Crystals of space group I-42d: Poisson's ratio, shear modulus and elastic constant C13

Listed below are Poisson's ratio, shear modulus and elastic constant C13 of 10 crystals of space group I-42d. Every value was calculated with PET-OMAD-S using UPET.

| crystal | Poisson's ratio | shear modulus (GPa) | C13 (GPa) |
|---|---|---|---|
| CuSiP2 | 0.42 | 17 | 87 |
| CdCN2 | 0.40 | 11 | 64 |
| CuBTe2 | 0.28 | 41 | 61 |
| BeSnP2 | 0.26 | 44 | 55 |
| MgSnAs2 | 0.32 | 20 | 40 |
| ZnGeSb2 | 0.28 | 25 | 39 |
| ZnSiSb2 | 0.25 | 30 | 38 |
| ZnSnSb2 | 0.30 | 20 | 35 |
| Mg2TeSe | 0.37 | 10 | 34 |
| NaGaS2 | 0.32 | 14 | 29 |

- On the whole, the crystals with a higher Poisson's ratio are those with a lower shear modulus, with some exceptions.
- Against the trend, the shear modulus of CuSiP2 (17 GPa) is higher than that of Mg2TeSe (10 GPa), even though the Poisson's ratio of CuSiP2 is higher, 0.42 against 0.37.
- Step by step down the group, the shear modulus goes down: ZnSiSb2 30 GPa, ZnGeSb2 25 GPa, ZnSnSb2 20 GPa.
- With 44 GPa, BeSnP2 has the highest shear modulus in the table, while Mg2TeSe has the lowest, 10 GPa.